### Computed Fermi velocity, degree of spin polarisation near the Fermi level and maximum atomic spin moment of crystals of the Cu3Au type

We calculated the Fermi velocity, degree of spin polarisation near the Fermi level and maximum atomic spin moment of 14 crystals of the Cu3Au type with PBE. The calculations were run in GPAW 26.7.0, and the results are collected in the table below. The mean atomic mass needs no calculation of this kind, since it is fixed by the formula of each crystal.

| crystal | mean Fermi velocity (×10⁵ m/s) | degree of spin polarisation (%) | max. spin moment of an atom (μB) | mean atomic mass (u) |
|---|---|---|---|---|
| AlCo3 | 1.57 | 84.4 | 1.3 | 50.9 |
| FeCu3 | 1.68 | 83.8 | 2.6 | 61.6 |
| FeAg3 | 2.36 | 76.4 | 2.9 | 94.9 |
| Co3Pd | 2.94 | 75.2 | 1.8 | 70.8 |
| TiAg3 | 2.44 | 56.4 | 1.2 | 92.9 |
| Co3Rh | 2.82 | 53.6 | 1.8 | 69.9 |
| Fe3Ni | 2.56 | 53.6 | 2.5 | 56.6 |
| GaNi3 | 2.38 | 48.4 | 0.3 | 61.5 |
| AlFe3 | 2.84 | 36.9 | 2.3 | 48.6 |
| CrRh3 | 4.56 | 35.6 | 1.8 | 90.2 |
| Co3Ir | 2.97 | 31.0 | 1.6 | 92.3 |
| Fe3Sn | 3.03 | 19.1 | 2.4 | 71.6 |
| Co3Ru | 2.72 | 5.9 | 1.1 | 69.5 |
| CrAl3 | 5.77 | 3.2 | 2.4 | 33.2 |

The Fermi velocity ranges from 1.57 ×10⁵ m/s for AlCo3 to 5.77 ×10⁵ m/s for CrAl3. The Fermi velocity and the degree of spin polarisation near the Fermi level tend to run in opposite directions here. Where the Fermi velocity is higher, the degree of spin polarisation near the Fermi level is mostly lower. Compare Co3Pd with GaNi3: the Fermi velocity of Co3Pd is higher (2.94 ×10⁵ m/s against 2.38 ×10⁵ m/s), while its degree of spin polarisation near the Fermi level is higher (75.2 % against 48.4 %). This runs against the tendency. Comparing CrRh3 with Co3Ru gives one more exception: CrRh3 has a higher Fermi velocity, 4.56 ×10⁵ m/s against 2.72 ×10⁵ m/s, yet a higher degree of spin polarisation near the Fermi level, 35.6 % against 5.9 %.